**Survey of selenium vacancies in crystals that contain selenium: density of states near the Fermi level and maximum shift of a host atom**

For 11 selenium vacancies in crystals that contain selenium, the density of states near the Fermi level and maximum shift of a host atom were calculated with rev-vdW-DF2, using VASP 6.6.1. The table collects the results.

```
crystal	crystal structure	defect	DOS within 0.4 eV of the Fermi level (states/eV per atom)	max. shift of a host atom (Å)
TiSnTe2Se2	Pm	Se vacancy (next to 2 Sn and 1 Ti), cell of 23 atoms	0.523	0.53
Hf4TeSe7	P3m1	Se vacancy (site 7 of 7), cell of 35 atoms	0.329	0.35
TiMo3Se4S4	Pmm2	Se vacancy (next to 1 Mo and 2 Ti), cell of 23 atoms	0.225	0.33
NbWSe4	P-6m2	Se vacancy (next to 3 Nb), cell of 23 atoms	0.275	0.32
TaW3Se8	Pmm2	Se vacancy (site 3 of 4), cell of 23 atoms	0.211	0.23
NiTeSe	P3m1	Se vacancy, cell of 26 atoms	0.542	0.23
ScGeSbSe4	R3m	Se vacancy (next to 3 Ge), cell of 27 atoms	0.358	0.13
NbW3Se8	Pmm2	Se vacancy (site 1 of 4), cell of 23 atoms	0.397	0.09
NbMo3Se8	P-6m2	Se vacancy (site 4 of 4), cell of 35 atoms	0.302	0.08
ZrPtSe2S2	P3m1	Se vacancy (next to 3 Pt), cell of 23 atoms	0.279	0.05
NbBSe	R-3m	Se vacancy, cell of 23 atoms	0.270	0.05
```

Nearly the same density of states near the Fermi level does not mean the same maximum shift of a host atom, as the Se vacancy in NbWSe4 (0.275 states/eV per atom, 0.32 Å) and the Se vacancy in NbBSe (0.270 states/eV per atom, 0.05 Å) show. No clear connection between the density of states near the Fermi level and the maximum shift of a host atom appears among these crystals. The 3 crystals that contain tellurium have a mean maximum shift of a host atom of 0.37 Å, the others one of 0.16 Å.